Results for crystals that contain cobalt: net spin moment per atom and density of states near the Fermi level

Below are 12 crystals that contain cobalt, each with its net spin moment per atom and density of states near the Fermi level as calculated with PBE in Quantum ESPRESSO.

```
crystal     structure  net moment per atom (μB)  DOS within 0.2 eV of the Fermi level (states/eV per atom)
Fe2Co3Ni3       P-4m2                      1.53                                                      0.777
Co3Pd            R-3m                      1.39                                                      1.136
Fe2Co2N        P4/mmm                      1.59                                                      0.891
MnCoPd2            Cm                      1.58                                                      0.755
V4CoNiPt2          Pm                      0.41                                                      0.961
CoRu             Cmme                      1.21                                                      1.516
FeCo2Ni          R-3m                      1.63                                                      1.162
CoBC            P-6m2                      0.56                                                      1.042
Fe2Co2NiPd     P4/mmm                      1.69                                                      0.893
Co4Pd            Immm                      1.46                                                      1.092
Zn2CoMo        P4/mmm                      0.43                                                      1.092
FeCo3            Pmm2                      1.85                                                      1.107
```

FeCo3 has the largest net spin moment per atom in the table, at 1.85 μB, and V4CoNiPt2 the smallest, at 0.41 μB. We find no clear link between the net spin moment per atom and the density of states near the Fermi level in this set. Among the 5 crystals that contain iron, the mean net spin moment per atom is 1.66 μB, against 1.01 μB for all other entries.